**Computed change in volume per atom and distance to the site's neighbours across tin-doped crystals**

For 9 tin-doped crystals, I calculated change in volume per atom and distance to the site's neighbours with PBE+D3(BJ) in GPAW, and the table collects them.

| crystal | crystal structure | defect | change in volume (%) | mean distance to neighbours (Å) |
|---|---|---|---|---|
| GaIn3Se4 | P3m1 | Sn-doped, cell of 32 atoms | 1.60 | 2.754 |
| Ga4TeSeS2 | P3m1 | Sn-doped, cell of 32 atoms | 1.20 | 2.568 |
| As2S3 | C2/m | Sn-doped, cell of 30 atoms | 1.07 | 2.662 |
| GaTlTeSe | P-6m2 | Sn-doped, cell of 32 atoms | 1.15 | 2.801 |
| RhAsI | P3m1 | Sn-doped, cell of 27 atoms | 1.58 | 2.610 |
| HfSe2 | CdI2 type | Sn-doped, cell of 27 atoms | 0.77 | 2.726 |
| GaSe | P6_3/mmc | Sn-doped, cell of 32 atoms | 0.83 | 2.639 |
| Ga2TeSe | R3m | Sn-doped, cell of 28 atoms | 1.31 | 2.710 |
| GaInSe2 | P-6m2 | Sn-doped, cell of 32 atoms | 1.28 | 2.672 |

Distance to the site's neighbours and change in volume per atom show no clear relation here. For Sn-doped HfSe2 the change in volume per atom is 0.77 %, the smallest in the set, whereas Sn-doped GaIn3Se4 reaches 1.60 %, the largest.